For 16 crystals of four elements, the bulk modulus, density and shear modulus have been calculated with HSE06, using VASP. The results are collected in the table below.

| crystal | structure | bulk modulus (GPa) | density (g/cm³) | shear modulus (GPa) |
|---|---|---|---|---|
| Nb4Co4Si3Ge | P-43m | 216 | 7.31 | 122.5 |
| Ba2TiSnO6 | P4mm | 146 | 6.63 | 97.8 |
| AlGa2Ag3S6 | P31m | 79 | 5.04 | 26.9 |
| Mg2InAgSe4 | I-42m | 49 | 4.48 | 16.1 |
| GaBiSO6 | P312 | 173 | 6.71 | 77.3 |
| GaWBiO6 | P312 | 153 | 8.10 | 65.5 |
| Ba2HfTiO6 | P4mm | 156 | 7.28 | 103.6 |
| Al4CN2O | I-42m | 190 | 3.16 | 109.3 |
| Sr2TiSnO6 | Fm-3m | 179 | 5.77 | 107.2 |
| Nb4Co4SiGe3 | P-43m | 210 | 8.00 | 117.7 |
| Ca2InAgSe4 | I-42m | 38 | 4.02 | 7.2 |
| Sr2LuFeO6 | Fm-3m | 154 | 6.56 | 80.6 |
| GaBiSeO6 | P312 | 159 | 6.99 | 73.3 |
| Y2CuAgO4 | P-6m2 | 118 | 5.39 | 35.7 |
| Nb2Co2SiGe | P-4m2 | 212 | 7.66 | 120.2 |
| Ba2ZrTiO6 | Fm-3m | 176 | 6.23 | 109.6 |

In general, the higher the bulk modulus, the higher the shear modulus, with some exceptions. GaBiSeO6 and Ba2TiSnO6 form an exception: the higher bulk modulus belongs to GaBiSeO6 (159 GPa, compared with 146 GPa), whereas its shear modulus (73.3 GPa) is lower than that of Ba2TiSnO6 (97.8 GPa). The tendency is not followed by GaBiSO6 and Ba2HfTiO6 either. For GaBiSO6 the bulk modulus is 173 GPa and for Ba2HfTiO6 it is 156 GPa, so that GaBiSO6 has the higher bulk modulus. Its shear modulus, however, is lower: 77.3 GPa for GaBiSO6 against 103.6 GPa for Ba2HfTiO6. Among all entries, the shear modulus is highest for Nb4Co4Si3Ge, with 122.5 GPa, and lowest for Ca2InAgSe4, with 7.2 GPa. It should be stated that calculations of this kind do not establish whether all of these crystals can be made, and some of them exist only on paper.